### Crystals of space group R-3 that contain oxygen: elastic constant C44 and shear modulus

The table below lists the calculated elastic constant C44 and shear modulus of 10 crystals of space group R-3 that contain oxygen. All values were obtained with SevenNet-0 in SevenNet 0.13.0.

```
crystal	C44 (GPa)	shear modulus (GPa)
Al2O3	87	118.96
Ir3RuO8	94	93.95
Sc2O3	60	73.45
Li2NbVO6	77	71.75
Ga2O3	50	70.62
Li2IrOsO6	66	51.73
In2O3	38	50.41
La3LuO6	39	41.27
Na8HfO6	42	27.26
LiBiO3	6	15.24
```

There is a general tendency for the elastic constant C44 to be higher in crystals whose shear modulus is higher. An exception is found in In2O3 and Na8HfO6. The shear modulus is 50.41 GPa for In2O3 and 27.26 GPa for Na8HfO6, so In2O3 has the higher shear modulus, while its elastic constant C44, 38 GPa, is lower than that of Na8HfO6, 42 GPa. The series Al2O3 118.96 GPa, Ga2O3 70.62 GPa, In2O3 50.41 GPa replaces one element by the next one down the same group, and the shear modulus decreases with every step.